Table of lattice parameter a and minimum optical phonon frequency for crystals of space group P6/mmm that contain silver

This table covers 7 crystals of space group P6/mmm that contain silver. Their lattice parameter a and minimum optical phonon frequency were calculated with PBEsol using VASP.

\begin{tabular}{lrr}
\hline
crystal & a (Å) & min. optical phonon at Γ (cm⁻¹) \\
\hline
SrAg5 & 5.623 & 50.37 \\
Ag & 4.623 & -53.64 \\
LiAg2 & 4.644 & -57.44 \\
LaAg2 & 4.773 & 75.41 \\
LaAg3B2 & 5.830 & 86.61 \\
Li2Ag & 4.430 & -75.44 \\
SrGa2Ag3 & 5.736 & 60.28 \\
\hline
\end{tabular}

The minimum optical phonon frequency and the lattice parameter a mostly rise together in this table. Ag runs against this tendency: its minimum optical phonon frequency of −53.64 cm⁻¹ is higher than that of LiAg2 (−57.44 cm⁻¹), yet its lattice parameter a, 4.623 Å, is smaller than the 4.644 Å of LiAg2. Between Li2Ag, at 4.430 Å, and LaAg3B2, at 5.830 Å, lie all other lattice parameters a of the table. Where a phonon frequency in the table is negative, it should be read as imaginary. The structure in that case is not stable in this form.